Below are 16 films with (110) faces with their work function and density of states near the Fermi level, as calculated in VASP 6.6.1 with LDA. The structures used here come from an earlier relaxation with PBEsol.

| crystal | crystal structure | film | work function (eV) | DOS within 0.2 eV of the Fermi level (states/eV per atom) |
|---|---|---|---|---|
| WSiGe(110) | I4mm | 6.9 Å | 4.615 | 0.7 |
| MgAu(110) | CsCl type | 16.1 Å | 4.339 | 0.3 |
| Ti3ZnFe2(110) | – | 12 Å, Zn at the surface | 4.960 | 0.8 |
| TiVSi2Ge2(110) | F222 | 10.3 Å | 4.370 | 0.7 |
| NiW(110) | P4/mmm | 11.3 Å | 4.676 | 0.9 |
| In3Ag5Au(110) | – | 12 Å, In at the surface | 4.131 | 0.4 |
| TiNbGe4(110) | F222 | 4.3 Å | 4.607 | 0.6 |
| TiNbSi4(110) | F222 | 4.1 Å | 4.393 | 0.8 |
| Ta(110) | – | 14 Å, Ta at the surface | 4.988 | 1.3 |
| Ti3CrFe2(110) | – | 12 Å, Cr at the surface | 4.981 | 0.9 |
| TiAlNiRu(110) | P4mm | 4.3 Å | 4.777 | 0.7 |
| In2CuAu3(110) | – | 8 Å, In at the surface | 4.806 | 0.4 |
| In2Cu3Au9Sn4(110) | – | 8 Å, Sn at the surface | 4.805 | 0.4 |
| TiSiGe(110) | F222 | 8.4 Å | 4.253 | 0.6 |
| TaMn2Al(110) | Heusler | 8.4 Å | 4.897 | 1.1 |
| Fe2CoNi(110) | P4/mmm | 6.1 Å | 5.173 | 1.1 |

There is a rough trend that the work function is larger where the density of states near the Fermi level is higher. TiNbSi4(110) and In2CuAu3(110) go the other way. Although the density of states near the Fermi level of TiNbSi4(110) (0.8 states/eV per atom) is higher than that of In2CuAu3(110) (0.4 states/eV per atom), the work function of TiNbSi4(110) (4.393 eV) is smaller than that of In2CuAu3(110) (4.806 eV).

Looking at the 3 crystals that contain iron, their work function averages 5.038 eV. The other crystals average 4.589 eV. In terms of work function, In3Ag5Au(110) sits at the low end with 4.131 eV and Fe2CoNi(110) at the high end with 5.173 eV.